## Minimum direct gap, minimum optical phonon frequency and maximum zone-centre phonon frequency without LO shift for a set of crystals that contain silicon

We calculated the minimum direct gap, minimum optical phonon frequency and maximum zone-centre phonon frequency without LO shift of 7 crystals that contain silicon with r2SCAN, using VASP 6.6.1. The results are given in the table.

| crystal | minimum direct gap (eV) | min. optical phonon at Γ (cm⁻¹) | max. phonon at Γ, no LO shift (cm⁻¹) |
|---|---|---|---|
| Si5SnC6 (P31m) | 2.81 | 197.5 | 876 |
| SiC (R-3m) | 2.12 | 207.9 | 878 |
| Si7GeC8 (F-43m) | 1.79 | 213.2 | 839 |
| CaGaSiH (P3m1) | 1.55 | 153.7 | 1223 |
| SiGe5 (Imm2) | 0.90 | 78.0 | 396 |
| Si3Sn (P-4m2) | 0.68 | 109.8 | 458 |
| Si5Ge3 (Cmm2) | 0.60 | 99.5 | 491 |

At 2.81 eV, the minimum direct gap of Si5SnC6 is the largest in the set. The minimum direct gap of Si5Ge3 is the smallest, at 0.60 eV. The minimum optical phonon frequency and the minimum direct gap tend to rise together. Compare Si7GeC8 and Si5SnC6. The minimum optical phonon frequency is 213.2 cm⁻¹ for Si7GeC8 and 197.5 cm⁻¹ for Si5SnC6. The minimum direct gap of Si7GeC8, 1.79 eV, is nevertheless smaller than that of Si5SnC6, 2.81 eV. Averaged over the 3 crystals that contain carbon, the minimum direct gap is 2.24 eV. The other crystals average 0.93 eV.